This entry collects 6 niobium vacancies. For each one I list the maximum shift of a host atom, outward shift of the neighbours and defect formation energy, calculated in the unnamed plane-wave code at the r2SCAN+rVV10 level.

| crystal | crystal structure | defect | max. shift of a host atom (Å) | mean outward shift of neighbours (Å) | defect formation energy (eV) |
|---|---|---|---|---|---|
| NbFeF6 | Fm-3m | Nb vacancy, cell of 31 atoms | 0.24 | 0.24 | 5.939 |
| Ba3Nb2ZnO9 | P-3m1 | Nb vacancy, cell of 29 atoms | 0.31 | 0.22 | 16.965 |
| TiTaNb2C4 | P2/m | Nb vacancy (site 1 of 2), cell of 31 atoms | 0.09 | 0.04 | 5.380 |
| TiNbCN | P-6m2 | Nb vacancy (next to 5 C), cell of 35 atoms | 0.08 | 0.03 | 4.697 |
| NbCuPd6 | P4/mmm | Nb vacancy, cell of 31 atoms | 0.02 | 0.00 | 3.685 |
| Nb2AsC | P6_3/mmc | Nb vacancy, cell of 31 atoms | 0.09 | -0.02 | 3.390 |

The Nb vacancy in Ba3Nb2ZnO9 has the largest maximum shift of a host atom in the table (0.31 Å), and the Nb vacancy in NbCuPd6 has the smallest maximum shift of a host atom (0.02 Å). Where the maximum shift of a host atom is larger, the defect formation energy is usually higher too. The rule is not strict. The Nb vacancy in Nb2AsC and the Nb vacancy in TiNbCN do not fit the trend: maximum shift of a host atom 0.09 Å against 0.08 Å, yet defect formation energy 3.390 eV against 4.697 eV, so the defect formation energy of the Nb vacancy in Nb2AsC is lower. I split the table: the 3 crystals that contain carbon average 0.09 Å in maximum shift of a host atom, the remaining ones 0.19 Å.